# A table of volume per atom, minimum direct gap, density and formation energy for crystals that contain phosphorus

Each row of the table is one of 13 crystals that contain phosphorus. The volume per atom, minimum direct gap, density and formation energy are given for each. The calculations used r2SCAN and were run in VASP.

```
crystal	structure	volume per atom (Å³)	minimum direct gap (eV)	density (g/cm³)	formation energy (eV/atom)
B5As2P3	R3m	12.5	2.939	3.958	-0.3191
CdP2	P4_32_12	23.3	1.825	4.136	-0.1956
Al2AsP	P-4m2	21.6	1.807	3.068	-0.6834
Al3GaAs2P2	Pm	21.6	1.787	3.485	-0.6283
Mg3P2	Pn-3m	21.4	1.529	2.093	-0.6248
Ga8As5P3	Amm2	21.8	1.401	4.891	-0.4755
K4HgP2	R-3m	35.8	1.369	2.778	-0.4863
Ga7As3P4	R3m	21.3	1.358	4.664	-0.4847
CsSnP	P4/nmm	41.8	1.235	3.745	-0.1138
Al2Ga2SbAs2P	Aem2	23.6	1.161	4.357	-0.4536
AlIn3As2P2	Pmm2	25.6	1.035	4.738	-0.4424
AlIn5As2P4	P3m1	25.7	0.915	4.714	-0.4069
NaIn3P2Te2	P-4m2	31.3	0.869	4.536	-0.5279
```

The minimum direct gap and the volume per atom tend to move in opposite directions in this table. A crystal with a larger minimum direct gap will most often have a smaller volume per atom. A few may break the pattern. Here is a case that breaks the rule. CdP2 has a minimum direct gap of 1.825 eV, Ga7As3P4 one of 1.358 eV. So the minimum direct gap is larger for CdP2. Its volume per atom is 23.3 Å³, though, and that is larger than 21.3 Å³ for Ga7As3P4. We see the same kind of exception for K4HgP2 and Al2Ga2SbAs2P. The minimum direct gap is larger for K4HgP2 (1.369 eV) than for Al2Ga2SbAs2P (1.161 eV). The volume per atom does not follow. It is larger for K4HgP2 (35.8 Å³) than for Al2Ga2SbAs2P (23.6 Å³). The minimum direct gap of K4HgP2 is 1.369 eV. That of Ga7As3P4 is 1.358 eV, almost the same. The volume per atom values are 35.8 Å³ and 21.3 Å³. These differ clearly. Keep in mind that not every crystal here has been made. Some exist only on paper, and the calculations cannot tell which.